The Poisson's ratio, transverse speed of sound, Young's modulus and volume per atom of 19 crystals that contain tantalum are given below. Each value is a calculated result. The calculations used PET-OMat-S in UPET. Calculations of this kind do not show whether all of these crystals can be made. Some exist only on paper.

```
crystal	Poisson's ratio	transverse speed of sound (km/s)	Young's modulus (GPa)	volume per atom (Å³)
TaNbAl12W2 (Pmmm)	0.256	3.454	192.5	15.591
TaW5N6 (Pm)	0.320	3.065	387.6	10.479
Ta2NbWMo2 (Cmm2)	0.371	2.156	172.7	16.967
Ta2SiGe (Pmmm)	0.306	2.502	190.6	16.472
Ba2TiTaO6 (P4/mmm)	0.246	3.646	240.7	13.701
Hf2Ta2NbCN4 (Cm)	0.310	3.015	305.7	11.382
TiTa2NbO8 (C2/m)	0.313	3.467	232.2	11.867
Zr3Ta3NiGe2 (P-62m)	0.299	2.618	185.6	18.069
Ta4NiPt (I422)	0.325	2.327	232.1	16.729
Ta8Cr (I4/mmm)	0.403	1.588	111.3	17.579
HfTaNbC3 (P-3m1)	0.229	3.949	441.6	11.683
HfTaO4 (P-42_1m)	0.330	3.025	230.7	12.373
TaVC2 (I4_1/amd)	0.246	4.174	449.2	10.267
Ta2AlCu (P4/mmm)	0.337	2.254	160.5	15.884
Ta2NbWO8 (C2/m)	0.329	2.984	203.4	12.342
Ta5SiB2 (I4/mcm)	0.212	3.522	421.9	14.124
TaIrRuGe (P4mm)	0.351	2.265	208.5	15.094
TaAlCoIr (P4mm)	0.309	2.621	245.7	13.956
TiTaAlRu (Pmmm)	0.336	2.558	166.1	15.601
```

Of all crystals here, Ta8Cr has the highest Poisson's ratio. Its value is 0.403. The lowest Poisson's ratio is that of Ta5SiB2, at 0.212. Crystals with a higher Poisson's ratio mostly have a lower transverse speed of sound. This is a tendency, not a strict rule. Compare HfTaO4 with Ta2SiGe. The Poisson's ratio is higher for HfTaO4, at 0.330 against 0.306. The transverse speed of sound of HfTaO4, 3.025 km/s, is nevertheless higher than that of Ta2SiGe, 2.502 km/s. Among the crystals here, 3 contain carbon. For these, the Poisson's ratio averages 0.262. For all others it averages 0.315.